## Crystals with the half-Heusler structure: volume per atom, maximum zone-centre phonon frequency without LO shift and minimum optical phonon frequency

The table lists the calculated volume per atom, maximum zone-centre phonon frequency without LO shift and minimum optical phonon frequency of 7 crystals with the half-Heusler structure, obtained with LDA in Quantum ESPRESSO.

| crystal | volume per atom (Å³) | max. phonon at Γ, no LO shift (cm⁻¹) | min. optical phonon at Γ (cm⁻¹) |
|---|---|---|---|
| HfPdSn | 20.2 | 197.55 | 157.4 |
| ZrCoBi | 18.8 | 227.18 | 183.3 |
| AlCuRu | 14.3 | 294.36 | 228.7 |
| BaHF | 18.9 | 780.82 | 196.8 |
| SrHF | 15.2 | 871.07 | 235.9 |
| CaHF | 12.4 | 944.42 | 280.9 |
| MgHF | 9.2 | 1045.05 | 292.3 |

A higher minimum optical phonon frequency tends to go with a smaller volume per atom. The tendency does not hold for BaHF and ZrCoBi: the minimum optical phonon frequency of BaHF is higher (196.8 cm⁻¹ against 183.3 cm⁻¹), while its volume per atom is larger (18.9 Å³ against 18.8 Å³). Densities from LDA are usually slightly too high, because the volumes it gives are slightly smaller than measured.